Distance to the site's neighbours and change in volume per atom in yttrium-doped crystals

The table lists the distance to the site's neighbours and change in volume per atom of 11 yttrium-doped crystals, calculated with PET-MAD-S 1.6 in UPET.

```
crystal     crystal structure                                                              defect  mean distance to neighbours (Å)  change in volume (%)
Ba3P4                    Fdd2                                           Y-doped, cell of 28 atoms                            3.122                 −2.32
LaIn3              Cu3Au type                                           Y-doped, cell of 32 atoms                            3.304                 −0.93
CaCu5                  P6/mmm                                           Y-doped, cell of 36 atoms                            3.104                 −0.29
ThBiSe                 P4/nmm                                           Y-doped, cell of 24 atoms                            3.247                 −0.10
LuCu5                   I-4m2    Y-doped, −2% biaxial strain in the (001) plane, cell of 24 atoms                            2.910                  0.76
HfB2                   P6/mmm                                           Y-doped, cell of 54 atoms                            2.546                  1.30
Sc7InN8                  C2/m                                           Y-doped, cell of 48 atoms                            2.329                  1.31
ZrZn2             cubic Laves                                           Y-doped, cell of 24 atoms                            3.122                  1.38
MgZn2O3                 I-4m2  Y-doped, −2.4% biaxial strain in the (001) plane, cell of 30 atoms                            2.126                  1.67
Mg2Zn3CdO6                 Cm                                           Y-doped, cell of 36 atoms                            2.139                  2.42
LiHg                CsCl type                                           Y-doped, cell of 32 atoms                            3.042                  4.15
```

In general, the distance to the site's neighbours decreases as the change in volume per atom increases, though not in every case. The trend does not always hold. Y-doped ZrZn2 has a larger change in volume per atom than Y-doped LuCu5 (1.38 % against 0.76 %), yet its distance to the site's neighbours is larger: 3.122 Å compared with 2.910 Å.

A further case is Y-doped LiHg against Y-doped Sc7InN8. Although Y-doped LiHg has the larger change in volume per atom (4.15 % versus 1.31 %), its distance to the site's neighbours is larger, at 3.042 Å compared with 2.329 Å for Y-doped Sc7InN8. The largest change in volume per atom belongs to Y-doped LiHg with 4.15 %, the smallest change in volume per atom to Y-doped Ba3P4 with −2.32 %.